This table lists the bulk modulus, minimum direct gap and estimated Vickers hardness of 7 crystals that contain boron. The values were calculated with r2SCAN in VASP.

```
crystal         bulk modulus (GPa)  minimum direct gap (eV)  estimated Vickers hardness (GPa)
AlB3N4 (Amm2)                314.0                    4.025                              33.9
AlBSbP (P3m1)                 92.6                    1.395                               9.7
InBP2 (R3m)                   89.2                    0.473                               7.8
AlBAs2 (P-4m2)                98.0                    1.029                              10.3
B4P3N (P-43m)                195.6                    0.733                              29.5
GaBPN (Pmn2_1)               174.9                    1.906                              19.9
InB3N4 (P-43m)               279.6                    3.865                              22.2
```

Most crystals with a higher bulk modulus also show a larger minimum direct gap. This does not have to hold for every pair. One exception can be seen when B4P3N is compared with AlBSbP. B4P3N has the higher bulk modulus, 195.6 GPa against 92.6 GPa. But its minimum direct gap is smaller, 0.733 eV against 1.395 eV.